For 7 crystals of the CsCl type, the table gives lattice parameter a and Fermi velocity. The values come from TM calculations that I run in VASP 6.6.1. I include the mean atomic mass for comparison, but it comes straight from the formula, not from the calculations.

<table>
<tr><th>crystal</th><th>a (Å)</th><th>mean Fermi velocity (×10⁵ m/s)</th><th>mean atomic mass (u)</th></tr>
<tr><td>CuPd</td><td>2.97</td><td>3.1</td><td>85</td></tr>
<tr><td>FeCo</td><td>2.81</td><td>4.3</td><td>57</td></tr>
<tr><td>GaRu</td><td>3.00</td><td>4.9</td><td>85</td></tr>
<tr><td>CoNi</td><td>2.78</td><td>2.7</td><td>59</td></tr>
<tr><td>AlRu</td><td>2.98</td><td>5.6</td><td>64</td></tr>
<tr><td>MnAl</td><td>2.92</td><td>2.8</td><td>41</td></tr>
<tr><td>CoCu</td><td>2.79</td><td>3.4</td><td>61</td></tr>
</table>

As a rule, though not a strict one, a crystal with a larger lattice parameter a also has a higher Fermi velocity. Compare CuPd with FeCo. The lattice parameter a is 2.97 Å for CuPd and 2.81 Å for FeCo. The Fermi velocity is 3.1 ×10⁵ m/s and 4.3 ×10⁵ m/s. So CuPd has the larger lattice parameter a and yet the lower Fermi velocity.